I calculated the surface energy and mean nearest-neighbour distance of 17 films that contain phosphorus with SevenNet-0, using SevenNet, and put the results in the table below.

\begin{tabular}{lrrrr}
\hline
crystal & crystal structure & film & surface energy (J/m²) & mean nearest-neighbour distance (Å) \\
\hline
B2PN(11-20) & R3m & 8.7 Å & 0.12 & 1.634 \\
InBP2(11-20) & P3m1 & 3.7 Å & 0.09 & 2.045 \\
Al5AsP2N2(11-20) & R3m & 7.1 Å & 0.36 & 2.110 \\
FeP4(001) & C2/c & 19.2 Å & 0.37 & 2.186 \\
Ni2PI(010) & Cm & 7.4 Å & 0.41 & 2.209 \\
CrP(100) & Pnma & 7.9 Å & 1.92 & 2.291 \\
Al4GaP5(100) & I-4 & 17.4 Å & 1.33 & 2.356 \\
GaP(110) & zinc blende & 13.5 Å & 0.69 & 2.359 \\
ZnSnP2(110) & I-42d & 4.0 Å & 0.45 & 2.391 \\
Al6SbAs2P3(100) & C2 & 18.0 Å & 0.71 & 2.403 \\
Al4SbAs2P(11-20) & R3m & 6.1 Å & 0.55 & 2.424 \\
CsMn2P2(101) & I4/mmm & 11.1 Å & 0.81 & 2.481 \\
ScAl2GaP4(110) & P4/mmm & 7.7 Å & 0.51 & 2.502 \\
GaInSbP(11-20) & P3m1 & 6.3 Å & 0.27 & 2.522 \\
In3As2P(100) & Imm2 & 6.4 Å & 0.45 & 2.601 \\
NaLaCd4P4(100) & P2/m & 21.0 Å & 0.32 & 2.677 \\
In3Sb2P(010) & Imm2 & 13.4 Å & 0.28 & 2.682 \\
\hline
\end{tabular}

- The surface energy ranges from 0.09 J/m² for InBP2(11-20) up to 1.92 J/m² for CrP(100).
- For these entries the mean nearest-neighbour distance and the surface energy look unrelated, at least without a clear trend one way or the other.
- I find almost equal mean nearest-neighbour distance values for Al4GaP5(100) and ZnSnP2(110), 2.356 Å and 2.391 Å, but a clear gap in the surface energy, 1.33 J/m² against 0.45 J/m².